Tabulated gap between filled and empty levels and maximum atomic spin moment for point defects in crystals that contain silicon

For 12 point defects in crystals that contain silicon, the gap between filled and empty levels and maximum atomic spin moment were computed with VASP 6.6.1 using SCAN. The values are collected in the table below. Before these calculations, all structures were relaxed with PBEsol.

```
crystal	crystal structure	defect	gap between filled and empty levels (eV)	max. spin moment of an atom (μB)
SiO2	C2	As-doped, cell of 36 atoms	1.8	0.39
Si2SnO6	C2	Sn vacancy, cell of 35 atoms	1.6	0.73
TiSiO4	P2/c	12.5% N	1.4	0.59
Si3N4	P6_3/m	N interstitial, cell of 29 atoms	1.4	0.52
Si2GeN4	Cc	N interstitial, cell of 29 atoms	1.3	0.35
TiSi6C7	R3m	4.76% B	0.7	0.34
Si2GeO6	C2	Ge vacancy, cell of 35 atoms	0.2	0.77
Ge2SiN4	Pm	12.5% O	0.0	0.34
La2Si3N4O3	P-42_1m	16.7% B	0.0	0.17
Hf5SiN8	F-43m	20% Al	0.0	0.11
Mg2SiSnN4	I-4	Mg-on-Sn antisite, cell of 32 atoms	0.0	0.26
Si	diamond	Si vacancy, cell of 31 atoms	0.0	0.14
```

Crystals with a larger maximum atomic spin moment tend to have a larger gap between filled and empty levels as well. The tendency is not without exceptions. Thus the Ge vacancy in Si2GeO6 has a larger maximum atomic spin moment than As-doped SiO2 (0.77 μB against 0.39 μB), yet its gap between filled and empty levels is smaller: 0.2 eV compared with 1.8 eV. The maximum atomic spin moment ranges from 0.11 μB for Hf5SiN8 with 20% Al to 0.77 μB for the Ge vacancy in Si2GeO6. Averaged over the 5 crystals that contain oxygen, the maximum atomic spin moment is 0.53 μB, whereas the others average 0.29 μB.